# Elastic constant C12, elastic constant C11, elastic constant C13 and elastic constant C44 of crystals of space group P3m1 that contain nitrogen from calculation

Calculations with SevenNet-0 in SevenNet provided the elastic constant C12, elastic constant C11, elastic constant C13 and elastic constant C44 of the 14 crystals of space group P3m1 that contain nitrogen listed here.

| crystal | C12 (GPa) | C11 (GPa) | C13 (GPa) | C44 (GPa) |
|---|---|---|---|---|
| CdSiSbN | 43.37 | 74.45 | 42.58 | 5.2 |
| YAlInN3 | 146.15 | 267.08 | 119.01 | 82.7 |
| Zr2HfTi3N6 | 190.70 | 413.93 | 215.22 | 153.8 |
| Al2GaN3 | 129.80 | 359.85 | 95.50 | 83.0 |
| TaVN2 | 262.15 | 188.53 | 183.47 | 18.4 |
| YZr3HfAlN2 | 87.70 | 184.00 | 96.44 | 34.2 |
| MgCdNF | 60.91 | 95.70 | 44.21 | 17.4 |
| YScN2 | 134.56 | 183.88 | 79.26 | 85.3 |
| TiVMoN3 | 325.65 | 454.07 | 298.16 | 95.4 |
| ZrHfMoN3 | 241.96 | 274.91 | 165.97 | 10.8 |
| WMoN2 | 222.68 | 333.36 | 225.61 | 4.4 |
| ScGaIn4N6 | 94.54 | 191.25 | 86.89 | 45.5 |
| In3TlN4 | 85.30 | 168.95 | 68.43 | 37.3 |
| AlGa2N3 | 127.45 | 344.67 | 94.41 | 78.8 |

As a tendency, the elastic constant C12 is higher for the crystals with a higher elastic constant C13. The tendency fails for YZr3HfAlN2 and YScN2. Although YZr3HfAlN2 has the higher elastic constant C13, 96.44 GPa against 79.26 GPa, its elastic constant C12 of 87.70 GPa is lower than the 134.56 GPa of YScN2. The comparison of Zr2HfTi3N6 with ZrHfMoN3 likewise departs from the trend: with a higher elastic constant C13 of 215.22 GPa against 165.97 GPa, Zr2HfTi3N6 still has a lower elastic constant C12, 190.70 GPa compared with 241.96 GPa.